For 11 crystals of space group I-4 that contain oxygen we calculated the volume per atom and band gap with PBEsol in the unnamed code, and the table collects those values. You get the mean atomic mass straight from the formula, so it isn't a calculated result.

| crystal | volume per atom (Å³) | mean atomic mass (u) | band gap (eV) |
|---|---|---|---|
| Ce2NbVO8 | 12.8 | 46.0 | 0.0 |
| Cu4SiGeO8 | 11.5 | 34.5 | 0.0 |
| LiSiBO4 | 9.5 | 15.7 | 6.5 |
| Mg4ZrGeO8 | 13.0 | 27.8 | 3.1 |
| ZrHfGe2O8 | 10.3 | 45.2 | 4.0 |
| ZnCdNi4O8 | 10.2 | 38.6 | 0.0 |
| BaCaW2O8 | 14.7 | 56.1 | 4.2 |
| Zr2TiGeO8 | 10.5 | 35.9 | 3.2 |
| ScSbO4 | 26.4 | 38.5 | 3.7 |
| Sm2NbVO8 | 12.5 | 47.7 | 0.0 |
| KAuRe2O8 | 14.9 | 61.4 | 1.3 |

Mean atomic mass and band gap don't seem to be connected in any clear way for these crystals.